For 9 films that contain oxygen, the table gives the ionisation energy and band gap, all calculated in VASP at the PBEsol level. Before these calculations, all structures had been relaxed with PBE.

```
crystal          crystal structure    film  ionisation energy (eV)  band gap (eV)
Rh2O3(0001)                   R-3c  18.7 Å                     5.0            0.4
Cu2O(111)                    Pn-3m   7.5 Å                     4.9            0.5
Li2PdO2(010)                  Immm   7.6 Å                     4.2            0.8
Lu2Si3N4O3(100)            P-42_1m  11.4 Å                     4.8            1.4
ScInO3(11-20)                  R3c  10.9 Å                     6.6            1.9
ScPO4(100)                     I-4  14.3 Å                     6.9            2.8
AlGaO3(100)                   C2/m  11.9 Å                     7.2            3.0
LiNbO3(11-20)                  R3c  10.4 Å                     6.7            3.1
ZrO2(100)                   Pca2_1   8.0 Å                     7.2            3.7
```

In most cases, the crystals with a higher ionisation energy also show a larger band gap. Not every pair fits. The ionisation energy of Rh2O3(0001) is higher than that of Li2PdO2(010) (5.0 eV against 4.2 eV), and still the band gap of Rh2O3(0001) is smaller (0.4 eV against 0.8 eV). ZrO2(100) comes out on top for band gap with 3.7 eV, while Rh2O3(0001) sits at the bottom with 0.4 eV.